Using MACE at the MACE-MPA-0 level, we calculated the elastic constant C44, bulk modulus and formation energy of 9 crystals of space group I4/mmm. The results are tabulated below. The mean atomic mass is derived from the formula alone and is included for reference.

| crystal | C44 (GPa) | bulk modulus (GPa) | mean atomic mass (u) | formation energy (eV/atom) |
|---|---|---|---|---|
| Cd5Se4O | 23 | 55.2 | 89 | -0.5487 |
| MgAu2 | 42 | 94.1 | 139 | -0.4779 |
| Pb5Se4S | 14 | 44.4 | 138 | -0.5671 |
| NbPt2 | 93 | 244.4 | 161 | -0.6750 |
| SnPb4Se2S3 | 13 | 46.8 | 120 | -0.5193 |
| CoPd8 | 88 | 153.4 | 101 | 0.0062 |
| Fe2Au3 | 53 | 141.7 | 141 | 0.1410 |
| SrC2 | 2 | 63.0 | 37 | -0.0667 |
| Rb2Li2Br2O | 7 | 17.0 | 52 | -1.5670 |

As a rule, though not in every case, the elastic constant C44 is higher where the bulk modulus is higher. Compare SrC2 with Pb5Se4S: the former has the higher bulk modulus, at 63.0 GPa against 44.4 GPa, but its elastic constant C44 of 2 GPa is lower than the 14 GPa of Pb5Se4S. Averaged over the 3 crystals that contain selenium, the elastic constant C44 is 17 GPa. The remaining crystals average 48 GPa.